## Calculated maximum shift of a host atom and defect formation energy of hydrogen interstitials in crystals that contain carbon

Below are calculated maximum shift of a host atom and defect formation energy for 16 hydrogen interstitials in crystals that contain carbon. The method throughout is PET-OMAD-S, and the code is UPET.

```
crystal   crystal structure                                                                   defect  max. shift of a host atom (Å)  defect formation energy (eV)
Hf2TiC3              I4/mmm                                         H interstitial, cell of 31 atoms                           0.13                          0.26
Zr2CS              P6_3/mmc                                         H interstitial, cell of 33 atoms                           0.18                          0.77
Re2C               P6_3/mmc                                         H interstitial, cell of 25 atoms                           0.03                          0.72
ScC               rock salt                                         H interstitial, cell of 55 atoms                           0.06                         -0.82
TiTa2C3                Immm                                         H interstitial, cell of 31 atoms                           0.13                          1.55
Ge3C                   P3m1                                         H interstitial, cell of 37 atoms                           0.57                          0.16
Zr2HfCN2               P3m1                                         H interstitial, cell of 25 atoms                           0.10                          1.15
TiNb2CN2              P-3m1                                         H interstitial, cell of 25 atoms                           0.20                          1.39
HfTiC2                 R-3m                                         H interstitial, cell of 29 atoms                           0.10                          0.23
HfTaCN                  R3m                                         H interstitial, cell of 29 atoms                           0.13                          1.51
Nb2CN                  P3m1                                         H interstitial, cell of 37 atoms                           0.17                         -0.18
SiC                    Amm2  H interstitial, +3% biaxial strain in the (001) plane, cell of 33 atoms                           0.54                          0.73
Ge5C                   P3m1                                         H interstitial, cell of 25 atoms                           0.57                         -0.31
Mg3TeC                Pm-3m                                         H interstitial, cell of 36 atoms                           0.21                         -0.03
HfTiCN               P4/mmm                                         H interstitial, cell of 33 atoms                           0.14                          1.23
Si11C                    Pm                                         H interstitial, cell of 25 atoms                           0.79                         -0.13
```

The defect formation energy ranges from -0.82 eV for the H interstitial in ScC up to 1.55 eV for the H interstitial in TiTa2C3. In this table, the maximum shift of a host atom and the defect formation energy show no clear relation to each other. The 5 crystals that contain nitrogen have a mean defect formation energy of 1.02 eV. The others average 0.28 eV. Defects are neutral throughout, and each energy is for atoms exchanged with the pure elements.